This table contains calculated values of the effective electron mass and band gap for 8 crystals that contain hafnium. The calculations were made with PBEsol+U in Quantum ESPRESSO 7.5. All structures had been relaxed with PBE before the values were calculated. The mean atomic mass column follows directly from the formula, not from the calculations.

| crystal | electron mass (mₑ) | mean atomic mass (u) | band gap (eV) |
|---|---|---|---|
| ZrHf3O8 (P-43m) | 1.030 | 62.9 | 4.3 |
| Ba2HfTiO6 (Pmm2) | 0.855 | 59.7 | 2.7 |
| BaSrHf2O6 (P4/mmm) | 0.478 | 67.8 | 3.7 |
| HfSiO4 (I4_1md) | 0.474 | 45.1 | 3.2 |
| HfTiPb2O6 (Imm2) | 0.335 | 73.7 | 2.7 |
| ZrHfPb2O6 (P4mm) | 0.328 | 78.0 | 2.2 |
| HfTiPb2O6 (P4mm) | 0.319 | 73.7 | 2.4 |
| HfTiPb2O6 (Pmm2) | 0.318 | 73.7 | 2.4 |

The band gap ranges from 2.2 eV for ZrHfPb2O6 to 4.3 eV for ZrHf3O8. A tendency is seen for the effective electron mass to be larger in crystals whose band gap is larger. HfSiO4 does not follow this tendency. Compared with Ba2HfTiO6, it has the larger band gap (3.2 eV against 2.7 eV), but the smaller effective electron mass (0.474 mₑ against 0.855 mₑ). A mean band gap of 2.4 eV is found for the 4 crystals that contain lead, compared with 3.5 eV for the rest.